Minimum direct gaps of crystals that contain sulfur

The 8 crystals that contain sulfur in the table below were treated with optB88-vdW in CP2K 2026.2, and their calculated minimum direct gaps are listed. The structures were not relaxed in this step but had already been optimised with PBE. It should be borne in mind that the mean atomic mass is determined by the formula and not by the calculations.

```
crystal            mean atomic mass (u)  minimum direct gap (eV)
Pb2SeS (R-3m)                       131                      0.4
Pb6SeS5 (C2/m)                      124                      0.5
Ge6Te3Se2S (C2)                      84                      0.2
Cd4SeS3 (P3m1)                       78                      0.6
Zn4Cd4SeS7 (P3m1)                    63                      1.0
ScAlGaInS6 (R3)                      45                      1.7
NaYS2 (R-3m)                         44                      3.2
NaS2 (I-42d)                         29                      2.0
```

In general, the mean atomic mass tends to be lower where the minimum direct gap is larger. The comparison of Pb2SeS with Ge6Te3Se2S runs counter to this trend. Although Pb2SeS has the larger minimum direct gap of the two (0.4 eV against 0.2 eV), its mean atomic mass is higher (131 u against 84 u).

The largest minimum direct gap in the table is that of NaYS2 (3.2 eV), and the smallest is that of Ge6Te3Se2S (0.2 eV). Averaged over the 5 crystals that contain selenium, the minimum direct gap is 0.5 eV. For the other crystals the mean is 2.3 eV.